For 11 crystals that contain nitrogen, the elastic constant C13 and Drude plasma energy were calculated with PBEsol using VASP, and the results are collected below. These results do not establish that every crystal listed can be made. Some exist only as computed structures.

```
crystal   structure  C13 (GPa)  Drude plasma energy (eV)
TaNb2CN2       P3m1      135.3                     3.867
Zr2CN        P4/mmm      108.9                     6.087
TiWN         P4/nmm      163.2                     5.242
TiMoN        I4_1md      134.9                     3.155
HfNb2CN2      P-3m1      219.6                     7.237
TiWN            R3m      206.2                     4.742
HfTiN2        P-6m2      131.7                     4.326
TaMo2CN2       P3m1      217.3                     4.027
VWN             R3m      243.0                     4.536
Nb2WCN2       P-6m2      161.8                     2.616
ZrHfCN         P3m1      110.4                     4.446
```

Nb2WCN2 sits at the bottom of the Drude plasma energy range with 2.616 eV, and HfNb2CN2 at the top with 7.237 eV. Compared across the table, elastic constant C13 and Drude plasma energy follow no evident pattern. The elastic constant C13 of HfNb2CN2 (219.6 GPa) is close to that of TaMo2CN2 (217.3 GPa), yet their Drude plasma energy values differ clearly (7.237 eV and 4.027 eV).